# Calculated minimum direct gap, ionisation energy and electron affinity of films that contain gallium

The table below gives calculated values of the minimum direct gap, ionisation energy and electron affinity for 13 films that contain gallium. All calculations used PBEsol as implemented in SIESTA. Prior to these calculations, all structures were relaxed with PBE.

\begin{tabular}{lrrrrr}
\hline
crystal & crystal structure & film & minimum direct gap (eV) & ionisation energy (eV) & electron affinity (eV) \\
\hline
MgScGaO4(11-20) & R3m & 5.0 Å & 3.07 & 5.6 & 2.535 \\
Al2GaIn2P5(010) & Cm & 4.0 Å & 2.12 & 5.6 & 3.626 \\
Al3Ga2As5(11-20) & R3m & 4.1 Å & 1.97 & 5.4 & 3.571 \\
GaAlP2(11-20) & P3m1 & 7.8 Å & 1.86 & 5.6 & 3.887 \\
GaP(110) & zinc blende & 15.6 Å & 1.73 & 5.2 & 4.083 \\
Al2GaAs3(100) & – & 8 Å, As at the surface & 1.63 & 5.2 & 4.051 \\
GaInO3(0001) & R-3 & 14.3 Å & 1.53 & 6.1 & 4.638 \\
Ga5Sb3As2(11-20) & R3m & 4.3 Å & 1.51 & 5.0 & 3.740 \\
GaInAsN(11-20) & P3m1 & 3.7 Å & 1.38 & 5.1 & 3.741 \\
Al2Ga3SbAs4(010) & Imm2 & 4.1 Å & 1.22 & 4.9 & 3.705 \\
Ga3SbAsP(11-20) & P3m1 & 8.2 Å & 1.20 & 4.8 & 3.828 \\
AlGa2Sb3(11-20) & P3m1 & 8.8 Å & 1.05 & 4.6 & 3.816 \\
AlGa4SbAs4(100) & Imm2 & 8.3 Å & 0.85 & 4.7 & 3.892 \\
\hline
\end{tabular}

Of all entries, GaInO3(0001) has the highest ionisation energy (6.1 eV) and AlGa2Sb3(11-20) the lowest (4.6 eV). A larger minimum direct gap is, for most entries, accompanied by a higher ionisation energy. Exceptions do occur. Al3Ga2As5(11-20) has a larger minimum direct gap than GaInO3(0001) (1.97 eV against 1.53 eV), yet its ionisation energy is lower (5.4 eV against 6.1 eV). Of the crystals in the table, 5 contain antimony. Their mean ionisation energy is 4.8 eV, whereas that of the others is 5.5 eV.